The band gaps of crystals of space group Amm2 that contain germanium

What follows is a table of 9 crystals of space group Amm2 that contain germanium together with their band gaps. The values are not measured but calculated, using LDA as implemented in SIESTA 5.4.2. All structures had first been relaxed with PBEsol, and the present calculations were carried out on these relaxed structures. The column of mean atomic masses is derived from the formulae and does not depend on the calculations.

```json
[
  {"crystal": "HfTiGe2", "mean atomic mass (u)": 92.9, "band gap (eV)": 0.0},
  {"crystal": "W2Si3Ge", "mean atomic mass (u)": 87.4, "band gap (eV)": 0.0},
  {"crystal": "WMoSi3Ge", "mean atomic mass (u)": 72.8, "band gap (eV)": 0.0},
  {"crystal": "ZrGePb2O6", "mean atomic mass (u)": 67.4, "band gap (eV)": 2.3},
  {"crystal": "Hf3GeO8", "mean atomic mass (u)": 61.3, "band gap (eV)": 2.3},
  {"crystal": "Ba2ZrGeO6", "mean atomic mass (u)": 53.5, "band gap (eV)": 1.9},
  {"crystal": "HfGe3O8", "mean atomic mass (u)": 43.7, "band gap (eV)": 1.7},
  {"crystal": "Sr2ZrGeO6", "mean atomic mass (u)": 43.5, "band gap (eV)": 2.1},
  {"crystal": "Ca2ZrGeO6", "mean atomic mass (u)": 34.0, "band gap (eV)": 2.7}
]
```

The series Ca2ZrGeO6 2.7 eV, Sr2ZrGeO6 2.1 eV, Ba2ZrGeO6 1.9 eV differs only in one element, taken from successively lower rows of the same group, and the band gap drops at every step. Comparing the mean atomic mass with the band gap, one finds that a higher mean atomic mass goes with a smaller band gap in most of the table. Compare ZrGePb2O6 and HfGe3O8. Although the mean atomic mass of ZrGePb2O6 is higher (67.4 u against 43.7 u), its band gap (2.3 eV) is larger than the 1.7 eV of HfGe3O8. The 6 crystals that contain oxygen have a mean band gap of 2.2 eV, whereas the others average 0.0 eV.